For 11 crystals of space group P4mm, the table gives the density and volume per atom. The values come from calculations with PBE, carried out in the unnamed plane-wave code. The formula alone fixes the mean atomic mass listed in the table.

```
crystal   density (g/cm³)  mean atomic mass (u)  volume per atom (Å³)
Zr3W4Se             12.06                   136                  18.7
Bi2Se3               7.39                   131                  29.4
KPd2Se2I             4.05                    89                  36.7
Mg3BiSb              4.52                    81                  29.6
BeCd2Se3             5.81                    78                  22.4
Ti3PdSi              4.64                    56                  19.9
CsVCoN3              4.60                    47                  17.1
Ti2Si3               3.30                    36                  18.1
Ca4Si3N              2.33                    32                  23.1
Mo2H5                3.08                    28                  15.2
B2P3                 2.82                    23                  13.5
```

At 36.7 Å³, the volume per atom of KPd2Se2I is the largest in the table. At the other end stands B2P3, with 13.5 Å³. As a rule, a larger volume per atom goes with a higher mean atomic mass, though the rule need not hold for every pair. Mg3BiSb and Zr3W4Se form an exception. The volume per atom of Mg3BiSb (29.6 Å³) is larger than that of Zr3W4Se (18.7 Å³). Even so, the mean atomic mass of Mg3BiSb (81 u) is lower than that of Zr3W4Se (136 u). The tendency also fails for Ca4Si3N and Ti3PdSi. The volume per atom is larger for Ca4Si3N (23.1 Å³) than for Ti3PdSi (19.9 Å³). The mean atomic mass, by contrast, is lower for Ca4Si3N (32 u) than for Ti3PdSi (56 u). Averaged over the 4 crystals that contain selenium, the volume per atom is 26.8 Å³. For the remaining crystals the mean is 19.5 Å³. The volume per atom hardly separates Bi2Se3 (29.4 Å³) from Mg3BiSb (29.6 Å³). The mean atomic mass does, with 131 u against 81 u.